Here 7 crystals of space group Pmm2 that contain selenium appear with their lattice parameter a, maximum zone-centre phonon frequency without LO shift and density, each computed with MACE-MPA-0 using MACE 0.3.16.

```
crystal      a (Å)  max. phonon at Γ, no LO shift (cm⁻¹)  density (g/cm³)
KGaSeO        3.26                                   438            3.741
RbGaSeO       3.28                                   429            4.330
CsGaSeO       3.40                                   384            4.718
Be3CdTe3Se    4.09                                   517            5.100
Ga2In2Te3Se   4.25                                   119            6.286
Cd4SeS3       4.25                                   264            4.765
Nb2Se5        4.91                                   215            5.105
```

The table shows a tendency for the maximum zone-centre phonon frequency without LO shift to decrease as the lattice parameter a increases. Compare Be3CdTe3Se with RbGaSeO: Be3CdTe3Se has the larger lattice parameter a (4.09 Å versus 3.28 Å) but the higher maximum zone-centre phonon frequency without LO shift (517 cm⁻¹ versus 429 cm⁻¹). The mean maximum zone-centre phonon frequency without LO shift is 417 cm⁻¹ for the 3 crystals that contain oxygen and 279 cm⁻¹ for all others. Be3CdTe3Se has the highest maximum zone-centre phonon frequency without LO shift in the table, 517 cm⁻¹, and Ga2In2Te3Se the lowest, 119 cm⁻¹.